The table lists the minimum direct gaps of 16 crystals of four elements, calculated with r2SCAN0 in the unnamed plane-wave code. The calculations used structures relaxed at the PBE level. Unlike the other columns, the mean atomic mass follows from the chemical formula rather than from calculation.

| crystal | structure | minimum direct gap (eV) | mean atomic mass (u) |
|---|---|---|---|
| In4SbAsP2 | R3m | 0.45 | 90 |
| SiGeN2O | P2_1 | 6.29 | 29 |
| NaTi2BiO6 | C2/m | 4.98 | 42 |
| ZnHgTeSe | R3m | 1.27 | 118 |
| Zn3CdHgSe5 | Imm2 | 2.23 | 90 |
| LaSc2GaO6 | R3 | 7.34 | 39 |
| TiSiN2O | P2_1 | 4.78 | 24 |
| Ba4MgZr5O15 | Cmmm | 5.69 | 51 |
| ZnCdTeSe | R3m | 2.41 | 96 |
| NaTi2BiO6 | R3 | 5.26 | 42 |
| ZnPbTeSe | R3m | 2.75 | 120 |
| HfSiN2O | P2_1 | 5.92 | 50 |
| Ba4Zr5PbO15 | Cmmm | 5.95 | 58 |
| NaTi2BiO6 | P4mm | 5.23 | 42 |
| Sr3HfTi2O9 | P4/mmm | 4.60 | 45 |
| Pb4TeSeS2 | R3m | 1.72 | 137 |

- Among the listed crystals, minimum direct gap is largest for LaSc2GaO6 (7.34 eV) and smallest for In4SbAsP2 (0.45 eV).
- A larger minimum direct gap is mostly accompanied by a lower mean atomic mass.
- For Ba4Zr5PbO15 and TiSiN2O the trend does not hold: Ba4Zr5PbO15 has the larger minimum direct gap (5.95 eV, 4.78 eV for TiSiN2O), and its mean atomic mass of 58 u is higher than the 24 u of TiSiN2O.
- For the subset of 10 crystals that contain oxygen, the mean minimum direct gap is 5.60 eV. For the remaining crystals it is 1.80 eV.

Such calculations give no indication of whether every crystal here can be made. Some are hypothetical.